Calculated surface energy and band gap for films that contain sulfur

Below are the surface energy and band gap of 14 films that contain sulfur. All values were calculated with PBEsol in VASP.

```
crystal	crystal structure	film	surface energy (J/m²)	band gap (eV)
MgS(10-10)	wurtzite	10.5 Å	0.59	3.19
BiSI(010)	Pnma	4.2 Å	0.22	2.29
AlAgS2(110)	I-42d	8.0 Å	0.52	2.07
Zn4TeS3(11-20)	P3m1	7.8 Å	0.31	2.01
Na2S(001)	Pnma	16.6 Å	0.41	1.91
Zn3Se2S(100)	Cmc2_1	17.6 Å	0.38	1.89
MgCd3Se3S(11-20)	R3m	6.4 Å	0.42	1.79
MgPbS2(010)	Pmmn	17.1 Å	0.19	1.35
KBiS2(11-20)	R-3m	6.1 Å	0.58	0.82
Pb5TeS4(110)	I4/m	13.4 Å	0.35	0.79
SnSeS(110)	Imma	10.6 Å	0.34	0.51
MnZnS2(11-20)	P3m1	5.8 Å	0.52	0.41
NiS2(001)	Pa-3	8.3 Å	0.35	0.00
VS2(100)	rutile	17.0 Å	0.54	0.00
```

In this table, the surface energy and the band gap show no clear relation.